### Calculated volume per atom, basal-plane Drude plasma energy and product of resistivity and mean free path of crystals of space group R-3m that contain nitrogen

The entries of the following table give the volume per atom, basal-plane Drude plasma energy and product of resistivity and mean free path of 13 crystals of space group R-3m that contain nitrogen, as computed with r2SCAN in the unnamed code. The column for the mean atomic mass requires no calculation, as its values are determined by the chemical formula alone.

```
crystal  mean atomic mass (u)  volume per atom (Å³)  basal-plane Drude plasma energy (eV)  resistivity × mean free path (×10⁻¹⁶ Ω m²)
Ti2AlN                  34.18                13.177                                 3.771                                       14.93
Mg2Ni3N                 39.78                11.475                                 3.714                                       11.64
Ba2N                    96.22                35.568                                 2.576                                       37.56
Lu3N2                  110.58                16.537                                 3.574                                       17.98
LuZrN2                  73.55                12.540                                 6.461                                       11.18
HfTiN2                  63.59                10.609                                 7.436                                        7.30
Y3N2                    58.95                18.519                                 3.274                                       22.46
Zr2AlN                  55.86                16.425                                 4.144                                       16.85
Zn2InN                  64.90                15.020                                 5.472                                       17.69
Hf2AlN                  99.49                15.700                                 4.469                                       16.11
Sc3N2                   32.58                14.251                                 3.371                                       17.56
ZrHfN2                  74.43                11.835                                 8.204                                        7.80
InCu2N                  63.98                13.501                                 7.505                                        8.80
```

Sorting the crystals by basal-plane Drude plasma energy reveals a general tendency for the product of resistivity and mean free path to be smaller where the basal-plane Drude plasma energy is higher. A counterexample is provided by Zn2InN, whose basal-plane Drude plasma energy of 5.472 eV is higher than the 3.714 eV of Mg2Ni3N, while its product of resistivity and mean free path of 17.69 ×10⁻¹⁶ Ω m² is larger than that of Mg2Ni3N, which is 11.64 ×10⁻¹⁶ Ω m². The basal-plane Drude plasma energy increases monotonically along Ti2AlN 3.771 eV, Zr2AlN 4.144 eV, Hf2AlN 4.469 eV, in which one element is replaced by the next heavier member of its group.